Results for crystals that contain magnesium: minimum direct gap, mean nearest-neighbour distance and formation energy

For 15 crystals that contain magnesium we compute the minimum direct gap, mean nearest-neighbour distance and formation energy with AM05 in SIESTA. The table gives the values. We take the mean atomic mass directly from the formula, not from the calculations.

| crystal | structure | minimum direct gap (eV) | mean atomic mass (u) | mean nearest-neighbour distance (Å) | formation energy (eV/atom) |
|---|---|---|---|---|---|
| MgZnSe2 | P3m1 | 1.726 | 62 | 2.486 | -0.8789 |
| Mg2HfGeO6 | R3 | 3.957 | 40 | 1.967 | -2.6164 |
| Mg2TeS | P-4m2 | 1.995 | 52 | 2.586 | -1.0540 |
| Mg2Zn3O5 | Imm2 | 1.572 | 32 | 1.977 | -1.9041 |
| MgSnS3 | Cm | 0.735 | 48 | 2.527 | -0.6441 |
| MgO | rock salt | 4.393 | 20 | 2.124 | -2.7476 |
| Mg3CdSe2S2 | Cmm2 | 2.302 | 51 | 2.517 | -1.1247 |
| SrMgHfTiO6 | F-43m | 1.684 | 43 | 2.118 | -2.9869 |
| Mg3ZnO4 | Cmmm | 3.304 | 25 | 2.116 | -2.4257 |
| Mg2ZnCdO4 | P4/mmm | 2.190 | 36 | 2.206 | -1.8995 |
| Mg3ZnO4 | P4/mmm | 3.431 | 25 | 2.114 | -2.4111 |
| Mg3ZnSn2O8 | R-3m | 1.187 | 36 | 2.027 | -2.0243 |
| MgPb2S3 | Immm | 1.381 | 89 | 2.761 | -0.8129 |
| MgZnO2 | R-3m | 2.922 | 30 | 2.119 | -2.0640 |
| MgF2 | rutile | 6.667 | 21 | 2.017 | -3.5450 |

Sorting by formation energy, we find that the mean atomic mass mostly rises along with it. A case that does not fit is the comparison of MgZnO2 (formation energy -2.0640 eV/atom, mean atomic mass 30 u) with SrMgHfTiO6 (formation energy -2.9869 eV/atom, mean atomic mass 43 u), where the higher formation energy is accompanied by a lower mean atomic mass.

Another exception concerns Mg2Zn3O5 and Mg2HfGeO6. The formation energy of Mg2Zn3O5 reaches -1.9041 eV/atom, while that of Mg2HfGeO6 is -2.6164 eV/atom, but the mean atomic mass of Mg2Zn3O5 is lower at 32 u compared with 40 u for Mg2HfGeO6. MgSnS3 has the highest formation energy in the table (-0.6441 eV/atom), and MgF2 has the lowest formation energy (-3.5450 eV/atom).